### Calculated values of band gap and surface energy across films with (010) faces

This table summarises the band gap and surface energy of 10 films with (010) faces. Each value comes from an r2SCAN calculation run in VASP.

| crystal | crystal structure | film | band gap (eV) | surface energy (J/m²) |
|---|---|---|---|---|
| Sc2Pt3Si2(010) | Pbam | 13.0 Å | 0.0 | 1.9 |
| NbW(010) | Cmme | 6.8 Å | 0.0 | 3.0 |
| TiTaAl3Co(010) | Amm2 | 7.3 Å | 0.0 | 2.2 |
| Ti3CN2(010) | Cmmm | 12.7 Å | 0.0 | 1.6 |
| Al2GaSb2As(010) | Imm2 | 12.7 Å | 0.7 | 0.7 |
| Ga4Sb3As(010) | Cm | 10.6 Å | 0.8 | 0.6 |
| Al4SbAs3(010) | Cm | 8.2 Å | 1.4 | 0.7 |
| Zn2SnO4(010) | Pbam | 4.9 Å | 2.2 | 0.6 |
| MgZn2O3(010) | Imm2 | 9.7 Å | 2.2 | 1.2 |
| ZnCdTe2(010) | Cm | 4.4 Å | 2.6 | 0.2 |

In terms of surface energy, the extremes are NbW(010) (3.0 J/m²) and ZnCdTe2(010) (0.2 J/m²). As a rule, though not in every case, the surface energy is lower where the band gap is larger. Compare MgZn2O3(010) with Ga4Sb3As(010): the former has the larger band gap, at 2.2 eV against 0.8 eV, but its surface energy of 1.2 J/m² is higher than the 0.6 J/m² of Ga4Sb3As(010). Averaged over the 3 crystals that contain arsenic, the surface energy is 0.7 J/m². The remaining crystals average 1.5 J/m².